This table holds elastic constant C44, mean nearest-neighbour distance and elastic constant C13 for 10 crystals of space group P4/mmm. The values come from SevenNet-0 calculations in SevenNet 0.13.0.

| crystal | C44 (GPa) | mean nearest-neighbour distance (Å) | C13 (GPa) |
|---|---|---|---|
| TiNbCo6 | 86.4 | 2.5487 | 168.2 |
| BaSrTiNbO6 | 70.5 | 2.1735 | 98.7 |
| Ba2HfNbO6 | 67.8 | 2.2584 | 95.6 |
| Al2PdRu | 59.0 | 2.6031 | 142.7 |
| BaSrNb2O6 | 52.9 | 2.2291 | 101.6 |
| NbMoSi4 | 48.3 | 2.6511 | 122.9 |
| BaSnSO2 | 33.4 | 2.3961 | 36.3 |
| Ba2InAgO4 | 8.6 | 2.2729 | 39.8 |
| SrCa6Pb | 8.2 | 3.6408 | 15.2 |
| Cs6IBrO2 | 6.7 | 3.1752 | 9.9 |

Where the elastic constant C13 is higher, the elastic constant C44 is mostly higher as well. One exception: NbMoSi4 has a higher elastic constant C13 than Ba2HfNbO6 (122.9 GPa against 95.6 GPa), while its elastic constant C44 is lower (48.3 GPa against 67.8 GPa).

Al2PdRu and BaSrTiNbO6 also deviate. The elastic constant C13 of Al2PdRu is higher (142.7 GPa against 98.7 GPa), but its elastic constant C44, 59.0 GPa, is lower than the 70.5 GPa of BaSrTiNbO6. Averaged over the 5 crystals that contain niobium, the elastic constant C13 is 117.4 GPa. The remaining crystals average 48.8 GPa.